The effective hole mass and volume per atom of 7 crystals that contain fluorine were computed at the PW91 level with SIESTA. The table below gives the results.

```
crystal             hole mass (mₑ)  volume per atom (Å³)
Cs3CdPb2F9 (P-3m1)            1.17                  21.7
Rb2HgF4 (I4/mmm)              0.90                  21.4
Cs3Cd2PbF9 (P-3m1)            1.15                  20.2
Cs2CaHgF6 (Fm-3m)             1.64                  19.5
Ba2GePbF12 (C2/m)             3.54                  15.6
NaF (CsCl type)               2.70                  11.6
LiZnAlF6 (P312)               2.34                  10.5
```

Crystals with a larger volume per atom mostly had a smaller effective hole mass. Ba2GePbF12 and LiZnAlF6 went against this tendency. Ba2GePbF12 had the larger volume per atom (15.6 Å³ against 10.5 Å³), yet its effective hole mass (3.54 mₑ) was larger than that of LiZnAlF6 (2.34 mₑ). Of all entries, Cs3CdPb2F9 gave the largest volume per atom (21.7 Å³) and LiZnAlF6 the smallest (10.5 Å³). For the 3 entries that contain caesium, the mean volume per atom came to 20.5 Å³. For the others it came to 14.8 Å³. Volumes from PW91 tend to be somewhat larger than measured ones, which makes the computed densities slightly low.